### Results on ionisation energy and effective hole mass for single layers

For 16 single layers, the ionisation energy and effective hole mass have been calculated with PBE, using Quantum ESPRESSO. The results are collected in the table below.

| crystal | ionisation energy (eV) | hole mass (mₑ) |
|---|---|---|
| GaInSe2 | 5.89 | 3.278 |
| PtO2 | 6.94 | 2.808 |
| GaInTe2 | 5.36 | 2.411 |
| TiO2 | 7.88 | 2.137 |
| BaGeO2 | 3.01 | 1.940 |
| AlN | 5.32 | 1.490 |
| GaN | 5.30 | 1.234 |
| HgBr2 | 7.04 | 1.234 |
| ZnCl2 | 7.88 | 1.154 |
| MnCl2 | 6.36 | 1.122 |
| BN | 5.82 | 0.645 |
| PtTe2 | 4.80 | 0.504 |
| Pb2SO | 4.13 | 0.461 |
| ZrSnS4 | 6.60 | 0.349 |
| ZrHfS4 | 6.47 | 0.261 |
| GeTe | 4.22 | 0.145 |

Among all entries, the effective hole mass is largest for GaInSe2, with 3.278 mₑ, and smallest for GeTe, with 0.145 mₑ. A comparison of effective hole mass and ionisation energy across the table reveals no clear trend. For the 3 entries that contain gallium, the mean effective hole mass amounts to 2.308 mₑ, as against 1.096 mₑ for the remainder.